Computed density of states near the Fermi level and substitution energy of selected germanium-doped crystals

Using PBEsol as implemented in GPAW 26.7.0, the density of states near the Fermi level and substitution energy of 17 germanium-doped crystals were calculated. The results are shown below.

| crystal | crystal structure | defect | DOS within 0.4 eV of the Fermi level (states/eV per atom) | substitution energy (eV) |
|---|---|---|---|---|
| ZnAlPt6 | P4/mmm | Ge-doped, cell of 32 atoms | 0.67 | 1.5 |
| Fe3Si | Fm-3m | Ge-doped, cell of 32 atoms | 0.84 | 0.9 |
| NiPdSi | P-62m | Ge-doped, cell of 27 atoms | 0.28 | 0.8 |
| Pd2Si | P-62m | Ge-doped, cell of 27 atoms | 0.21 | 0.7 |
| BaCu6As2 | P4/mmm | Ge-doped, cell of 36 atoms | 0.32 | 0.6 |
| Mo3Si | Pm-3n | Ge-doped, cell of 32 atoms | 0.49 | 0.6 |
| ZrTi2PtSi4 | Pm | Ge-doped, cell of 32 atoms | 0.60 | 0.6 |
| Al2Pt | antifluorite | Ge-doped, cell of 24 atoms | 0.38 | 0.6 |
| Co3Sn2S2 | R-3m | Ge-doped, cell of 28 atoms | 0.54 | 0.4 |
| NbAl3 | I4/mmm | Ge-doped, cell of 36 atoms | 0.16 | 0.4 |
| ZrHfSi2 | P2_1/m | Ge-doped, cell of 32 atoms | 0.29 | 0.3 |
| Al3Ga | Cmmm | Ge-doped, cell of 32 atoms | 0.39 | 0.3 |
| AlRu | P4/mmm | Ge-doped, −2.4% biaxial strain in the (001) plane, cell of 32 atoms | 0.68 | 0.2 |
| Ga2Mo2C | P6_3/mmc | Ge-doped, cell of 40 atoms | 0.41 | 0.0 |
| CaIn2Si2 | Cmm2 | Ge-doped, cell of 30 atoms | 0.22 | -0.4 |
| Ti2NbAl3 | P-3m1 | Ge-doped, cell of 36 atoms | 0.67 | -0.4 |
| ScBS3 | I-4m2 | Ge-doped, cell of 25 atoms | 0.11 | -1.1 |

At 0.84 states/eV per atom, the density of states near the Fermi level of Ge-doped Fe3Si is the highest listed here. The lowest value, 0.11 states/eV per atom, is that of Ge-doped ScBS3. No clear connection between the substitution energy and the density of states near the Fermi level can be seen among these crystals.

Each defect is taken as neutral, and its energy is computed for atoms exchanged with the pure elements.